**Calculated effective hole mass and band gap of crystals of three elements**

For 6 crystals of three elements, the effective hole mass and band gap were calculated with LDA using CP2K 2026.2 and are given below. The geometries were taken from an earlier relaxation with r2SCAN.

| crystal | hole mass (mₑ) | band gap (eV) |
|---|---|---|
| Ti2N2O (Cc) | 1.061 | 1.32 |
| BiIO (Pnma) | 0.706 | 1.71 |
| Al7GaP8 (Pm) | 0.397 | 1.68 |
| Al6As5P (Cm) | 0.246 | 1.49 |
| Ga2In3P5 (C2) | 0.152 | 0.72 |
| Cd5Te4Se (I-4) | 0.104 | 0.42 |

A larger effective hole mass is in general accompanied by a larger band gap. An exception is formed by Ti2N2O and Al7GaP8: Ti2N2O has the larger effective hole mass (1.061 mₑ against 0.397 mₑ), yet its band gap is smaller (1.32 eV against 1.68 eV).